The table below lists the transverse speed of sound, formation energy and elastic constant C11 of 10 crystals of three elements, all calculated with MACE-MPA-0 in MACE 0.3.16.

```
crystal                     transverse speed of sound (km/s)  formation energy (eV/atom)  C11 (GPa)
Ti5CN4 (I4/m)                                            6.1                      -1.638     550.88
VBeN2 (P6_3/mmc)                                         4.4                      -0.725     428.65
Th2ZrO6 (P-3m1)                                          3.2                      -3.816     306.93
Fe2CoGe (F-43m)                                          3.0                      -0.128     258.90
ScInO3 (R-3c)                                            3.0                      -2.570     242.03
Al6Ni3Ag (P-3m1)                                         3.7                      -0.417     215.04
Zr6FeS2 (P-62m)                                          2.8                      -0.716     195.81
Fe5CuSe6 (R-3)                                           2.1                      -0.090      99.65
In3As2P (I-4m2)                                          2.1                      -0.241      95.29
CsGaCl3 (cubic perovskite)                               1.9                      -1.481      46.57
```

The transverse speed of sound ranges from 1.9 km/s for CsGaCl3 up to 6.1 km/s for Ti5CN4. As a rule of thumb, the transverse speed of sound tends to be higher where the elastic constant C11 is higher. There are exceptions. Fe2CoGe goes against this: its elastic constant C11 is higher than that of Al6Ni3Ag (258.90 GPa against 215.04 GPa), yet its transverse speed of sound is lower (3.0 km/s against 3.7 km/s).